# A survey of volume per atom, formation energy and density in crystals of space group R-3m

Listed below are 15 crystals of space group R-3m together with their volume per atom, formation energy and density, as calculated with PET-OMat-S in UPET. It should be kept in mind that the mean atomic mass follows from the formula alone and is not a computed result.

| crystal | mean atomic mass (u) | volume per atom (Å³) | formation energy (eV/atom) | density (g/cm³) |
|---|---|---|---|---|
| VCr4N5 | 32.9 | 8.785 | -0.561 | 6.2 |
| Y2Sc3N5 | 38.3 | 12.797 | -1.848 | 5.0 |
| Zr2Ti3N5 | 39.6 | 10.640 | -1.750 | 6.2 |
| ZnSnN2 | 53.0 | 11.620 | 0.254 | 7.6 |
| NiCu3 | 62.3 | 11.459 | 0.002 | 9.0 |
| TiWN2 | 64.9 | 9.950 | -0.847 | 10.8 |
| LiY3Mg2Pd2 | 66.9 | 23.947 | -0.310 | 4.6 |
| Rh4AsP | 86.3 | 14.969 | -0.602 | 9.6 |
| TaCo3 | 89.4 | 12.007 | -0.247 | 12.4 |
| SrSnSe2 | 91.1 | 30.033 | -1.211 | 5.0 |
| Cu3Ag3Sn2 | 94.0 | 17.110 | 0.069 | 9.1 |
| Sc4GaPt3 | 104.3 | 18.327 | -1.069 | 9.5 |
| MgPb | 115.8 | 26.947 | -0.032 | 7.1 |
| Bi2Se3 | 131.0 | 28.121 | 0.084 | 7.7 |
| Ta2W3 | 182.7 | 16.905 | -0.104 | 17.9 |

Of the crystals in the table, SrSnSe2 has the largest volume per atom, at 30.033 Å³, and VCr4N5 the smallest, at 8.785 Å³. The mean atomic mass and the volume per atom broadly go together: where the mean atomic mass is higher, the volume per atom is usually larger as well. A counterexample is provided by Ta2W3 and SrSnSe2. With a mean atomic mass of 182.7 u, Ta2W3 lies above SrSnSe2 at 91.1 u, but its volume per atom, at 16.905 Å³, is smaller than the 30.033 Å³ found for SrSnSe2. The 5 crystals that contain nitrogen have a mean volume per atom of 10.758 Å³, the others one of 19.983 Å³.